We calculated the maximum zone-centre phonon frequency without LO shift, mean nearest-neighbour distance, density and band gap of 7 crystals of space group P-3m1 that contain sulfur with LDA, using VASP, and collected the results in this table.

```
crystal    max. phonon at Γ, no LO shift (cm⁻¹)  mean nearest-neighbour distance (Å)  density (g/cm³)  band gap (eV)
Pb3SeS2                                     236                                 2.95             8.17          0.000
Gd2SO2                                      446                                 2.38             7.73          1.762
HfSeS                                       321                                 2.57             7.30          0.000
La2SO2                                      413                                 2.50             6.04          2.886
Y2SO2                                       471                                 2.35             5.14          2.798
Ba2TiNbS6                                   395                                 2.60             4.65          0.000
Mg3SeS2                                     372                                 2.60             3.36          1.898
```

Crystals with a higher maximum zone-centre phonon frequency without LO shift tend to have a larger band gap as well. Not every pair fits. The maximum zone-centre phonon frequency without LO shift of Gd2SO2 is higher than that of La2SO2 (446 cm⁻¹ against 413 cm⁻¹), and still the band gap of Gd2SO2 is smaller (1.762 eV against 2.886 eV). The 3 crystals that contain oxygen have a mean band gap of 2.482 eV, the others one of 0.474 eV.

Keep in mind that LDA usually underestimates volumes a little. The densities are then slightly higher than measured.